### Crystals that contain aluminium: band gap, shear modulus and elastic constant C33

For each of 10 crystals that contain aluminium the table gives band gap, shear modulus and elastic constant C33 from PBEsol calculations run in Quantum ESPRESSO.

```
crystal   structure  band gap (eV)  shear modulus (GPa)  C33 (GPa)
Al2CdTe4        I-4           1.63                 17.4       45.7
AlCuTe2       I-42d           1.12                 25.4       79.5
AlAg      NiAs type           0.00                 30.6      202.1
AlCu      NiAs type           0.00                 53.9      258.5
Al3Mo2       I4/mmm           0.00                 64.7      262.4
Al2CO         P-4m2           0.88                 92.3      159.1
Al5Mo        P6_322           0.00                100.4      285.1
Al5W         P6_322           0.00                103.7      297.3
Al2Ru        I4/mmm           0.00                129.2      285.3
Al2W3Mo3        R32           0.00                140.7      413.6
```

The highest elastic constant C33 belongs to Al2W3Mo3, at 413.6 GPa, and the lowest elastic constant C33 to Al2CdTe4, at 45.7 GPa. On the whole, the elastic constant C33 is higher for crystals whose shear modulus is higher. An exception: Al2CO has a higher shear modulus than AlCu (92.3 GPa against 53.9 GPa), yet its elastic constant C33 is lower (159.1 GPa against 258.5 GPa).